## Manganese-doped crystals: distance to the site's neighbours, substitution energy, maximum atomic spin moment and change in volume per atom

We ran PBEsol calculations in the unnamed code for 6 manganese-doped crystals. The table shows the resulting distance to the site's neighbours, substitution energy, maximum atomic spin moment and change in volume per atom.

```
crystal,crystal structure,defect,mean distance to neighbours (Å),substitution energy (eV),max. spin moment of an atom (μB),change in volume (%)
HfTi2CN2,Imm2,"Mn-doped, cell of 30 atoms",2.172,3.477,2.6,-0.247
TiIr3,Cu3Au type,"Mn-doped, cell of 32 atoms",2.669,2.470,1.9,-0.582
HgTe,zinc blende,"Mn-doped, cell of 32 atoms",2.674,0.461,4.2,-1.074
Au5Sn,R32,"Mn-doped, cell of 24 atoms",2.893,0.285,4.1,-0.477
FeNi2,I4/mmm,"Mn-doped, cell of 27 atoms",2.482,0.270,2.8,0.318
GaFe3,P6_3/mmc,"Mn-doped, cell of 24 atoms",2.527,0.231,2.1,-0.520
```

Plot distance to the site's neighbours against substitution energy for these crystals. The points show no clear pattern. The substitution energy is highest for Mn-doped HfTi2CN2 (3.477 eV) and lowest for Mn-doped GaFe3 (0.231 eV). The defects are neutral. Their energies are for atoms exchanged with the pure elements.